# Crystals of three elements: elastic constant C33, density and elastic constant C13

Below are the elastic constant C33, density and elastic constant C13 of 6 crystals of three elements. We calculated them with PBE, using SIESTA.

```
crystal,structure,C33 (GPa),density (g/cm³),C13 (GPa)
CaCuO2,P4/mmm,182,4.62,27
MgHfO3,R32,238,7.02,86
MgGeN2,P3m1,256,4.11,53
ZrAl2Cu,P4/nmm,154,5.15,65
Rb5ICl4,P4/mmm,35,2.97,5
CsLiS,P6_3/mmc,49,3.34,12
```

MgHfO3 has the highest density in the table, at 7.02 g/cm³. Rb5ICl4 has the lowest density, at 2.97 g/cm³. Here density and elastic constant C13 mostly rise together. A higher density usually comes with a higher elastic constant C13. Compare CaCuO2 and MgGeN2. CaCuO2 has the higher density, 4.62 g/cm³ against 4.11 g/cm³. But its elastic constant C13, 27 GPa, is lower than the 53 GPa of MgGeN2.